The volume per atom, formation energy, density and band gap below are computed values. We got them with optB88-vdW in SIESTA 5.4.2, for 8 crystals of four elements.

```json
[
  {"crystal": "Ga2In2Se3S", "structure": "P3m1", "volume per atom (Å³)": 27.619, "formation energy (eV/atom)": -0.6009, "density (g/cm³)": 4.80, "band gap (eV)": 0.31},
  {"crystal": "AlIn2AsP2", "structure": "P3m1", "volume per atom (Å³)": 25.892, "formation energy (eV/atom)": -0.3476, "density (g/cm³)": 4.21, "band gap (eV)": 0.44},
  {"crystal": "Ga3InSeS3", "structure": "P3m1", "volume per atom (Å³)": 24.617, "formation energy (eV/atom)": -0.7154, "density (g/cm³)": 4.21, "band gap (eV)": 0.81},
  {"crystal": "Ni2SI2O", "structure": "Pmm2", "volume per atom (Å³)": 21.039, "formation energy (eV/atom)": -0.6420, "density (g/cm³)": 5.52, "band gap (eV)": 0.00},
  {"crystal": "NiPdPt2Ge4", "structure": "Pm", "volume per atom (Å³)": 16.393, "formation energy (eV/atom)": -0.3368, "density (g/cm³)": 10.71, "band gap (eV)": 0.00},
  {"crystal": "MgHgHF3", "structure": "Cmcm", "volume per atom (Å³)": 13.084, "formation energy (eV/atom)": -2.2517, "density (g/cm³)": 5.98, "band gap (eV)": 3.12},
  {"crystal": "CaTi2PbO6", "structure": "P4mm", "volume per atom (Å³)": 12.357, "formation energy (eV/atom)": -3.0811, "density (g/cm³)": 5.90, "band gap (eV)": 2.03},
  {"crystal": "Zn2GaPN4", "structure": "I-4", "volume per atom (Å³)": 10.982, "formation energy (eV/atom)": -0.7557, "density (g/cm³)": 5.43, "band gap (eV)": 2.48}
]
```

Put the formation energy next to the band gap. Mostly, when one goes up, the other goes down. The trend isn't perfect. Compare AlIn2AsP2 with Ni2SI2O. Formation energy: -0.3476 eV/atom and -0.6420 eV/atom. Band gap: 0.44 eV and 0.00 eV. So AlIn2AsP2 has the higher formation energy, but its band gap is larger. The formation energy runs from -3.0811 eV/atom for CaTi2PbO6 up to -0.3368 eV/atom for NiPdPt2Ge4.

A caveat. Not all of these crystals may be makeable. This kind of calculation does not say. Some are known only on paper.